The table lists the density, maximum zone-centre phonon frequency without LO shift and formation energy of 13 crystals of space group Pmm2, calculated with r2SCAN in VASP 6.6.1. Mean atomic masses follow from the composition and are not outputs of the calculations.

```
crystal      density (g/cm³)  max. phonon at Γ, no LO shift (cm⁻¹)  formation energy (eV/atom)  mean atomic mass (u)
B4SbAsP2                4.60                                   741                       -0.10                 37.73
TaNb3As2N2              9.34                                   511                       -0.72                 79.69
TaCd2SbAs4              6.06                                   271                       -0.02                103.40
BaPbPBr                 4.23                                   269                       -0.97                113.85
GaInSbP                 5.15                                   304                       -0.25                 84.32
SrCaAsI                 3.06                                   240                       -1.38                 82.38
TaNb3Bi2As2            10.50                                   246                       -0.15                128.43
Si3Ge5                  4.29                                   469                        0.01                 55.93
TaNb3Sb2As2             9.11                                   252                       -0.42                106.63
Al4SbAs3                3.87                                   382                       -0.51                 56.81
Al4SbAsP2               3.29                                   404                       -0.55                 45.82
Al2In2Sb3As             4.94                                   329                       -0.28                 90.48
CdHgTeSe                6.68                                   168                       -0.42                129.89
```

With 741 cm⁻¹, B4SbAsP2 shows the highest maximum zone-centre phonon frequency without LO shift. CdHgTeSe shows the lowest, with 168 cm⁻¹. In most cases, the mean atomic mass is lower where the maximum zone-centre phonon frequency without LO shift is higher. TaCd2SbAs4 departs from this trend: its maximum zone-centre phonon frequency without LO shift of 271 cm⁻¹ exceeds the 240 cm⁻¹ of SrCaAsI, yet its mean atomic mass of 103.40 u is higher than the 82.38 u of SrCaAsI.